### Films with (0001) faces and their computed minimum direct gap and ionisation energy

Calculations with HSE06@PBE in GPAW supply the minimum direct gap and ionisation energy of 13 films with (0001) faces, and the table collects the results. It should be kept in mind that the geometries come from a prior relaxation with PBEsol.

```
crystal	crystal structure	film	minimum direct gap (eV)	ionisation energy (eV)
Rb3Sb(0001)	P6_3/mmc	11.1 Å	0.9	2.445
Sn3N4(0001)	P6_3/m	5.2 Å	1.2	6.471
Ga3NO3(0001)	P6_3/m	4.7 Å	2.1	6.446
SiGe(0001)	P6_3/mmc	6.4 Å, H-capped	2.2	5.110
GaInO3(0001)	R-3	4.7 Å	3.0	6.568
Bi2O3(0001)	R-3c	9.2 Å	3.2	4.910
SnO2(0001)	P3_221	8.3 Å	3.4	8.755
GeO2(0001)	P3_121	7.6 Å	4.6	9.625
Ga2O3(0001)	R-3c	9.0 Å	4.7	8.233
SiO2(0001)	P3_121	9.1 Å	5.6	9.762
Lu2O3(0001)	P-3m1	11.4 Å	5.7	8.009
Al2O3(0001)	R-3c	10.8 Å	6.5	7.878
YOF(0001)	R-3m	18.8 Å	6.6	7.613
```

A general trend links the two properties, in that a higher ionisation energy usually comes with a larger minimum direct gap. A counterexample is provided by GeO2(0001), whose ionisation energy of 9.625 eV is higher than the 7.613 eV of YOF(0001), while its minimum direct gap (4.6 eV) is nevertheless smaller than the 6.6 eV of YOF(0001). Sn3N4(0001) and Bi2O3(0001) also do not follow the pattern, since Sn3N4(0001) has the higher ionisation energy of the two, 6.471 eV to 4.910 eV, while its minimum direct gap of 1.2 eV is smaller than the 3.2 eV of Bi2O3(0001). Among the crystals in the table, 10 contain oxygen. Their mean minimum direct gap is 4.5 eV, whereas the mean for the others is 1.4 eV. Of all the crystals in the table, YOF(0001) has the largest minimum direct gap, at 6.6 eV, whereas Rb3Sb(0001) has the smallest minimum direct gap, at 0.9 eV.